For 7 crystals that contain zirconium, we calculated the effective electron mass, band gap and electronic permittivity with PBE in VASP, and the results are gathered in the table below.

\begin{tabular}{lrrrr}
\hline
crystal & structure & electron mass (mₑ) & band gap (eV) & electronic relative permittivity \\
\hline
ZrSnPb2O6 & Fm-3m & 0.287 & 2.5 & 6.5 \\
CaZrO3 & cubic perovskite & 0.526 & 3.3 & 4.6 \\
BaSrZr2O6 & I4mm & 0.609 & 3.3 & 4.7 \\
Ca2ZrHfO6 & P4mm & 0.672 & 3.5 & 4.2 \\
ZrHf2SnO8 & I-42m & 0.864 & 3.6 & 5.2 \\
ZrSi3O8 & C2/m & 1.063 & 3.0 & 4.1 \\
ZrPtGe & half-Heusler & 1.118 & 1.2 & 17.8 \\
\hline
\end{tabular}

In this table, the effective electron mass and the band gap show no clear relation to each other.